Calculated elastic constant C33, Poisson's ratio and elastic constant C13 in crystals that contain arsenic

Calculated elastic constant C33, Poisson's ratio and elastic constant C13 are given here for 9 crystals that contain arsenic. The method is GFN1-xTB, and the program is tblite 0.8.0.

| crystal | structure | C33 (GPa) | Poisson's ratio | C13 (GPa) |
|---|---|---|---|---|
| Al5InAsP5 | R3 | 136.18 | 0.30 | 37 |
| GaIn4AsP4 | R3m | 117.47 | 0.34 | 45 |
| Al2Ga3As2P3 | R3m | 122.93 | 0.28 | 35 |
| B4SbAsP2 | R3m | 337.73 | 0.19 | 58 |
| In2AsP | P-4m2 | 77.10 | 0.36 | 51 |
| In2AsP | R3m | 95.70 | 0.35 | 42 |
| Al3Ga2As3P2 | R3m | 124.30 | 0.29 | 36 |
| In4AsP3 | I-42m | 83.74 | 0.34 | 53 |
| Al5As2P3 | R3m | 130.62 | 0.29 | 38 |

In most pairs of crystals, the one with the higher elastic constant C33 has the lower Poisson's ratio. The tendency fails for Al5InAsP5 and Al2Ga3As2P3. The elastic constant C33 is 136.18 GPa for Al5InAsP5 and 122.93 GPa for Al2Ga3As2P3. The Poisson's ratio is 0.30 for Al5InAsP5 and 0.28 for Al2Ga3As2P3, so that of Al5InAsP5 is higher. These results say nothing about whether each crystal can be synthesized. Some of the crystals exist only on paper.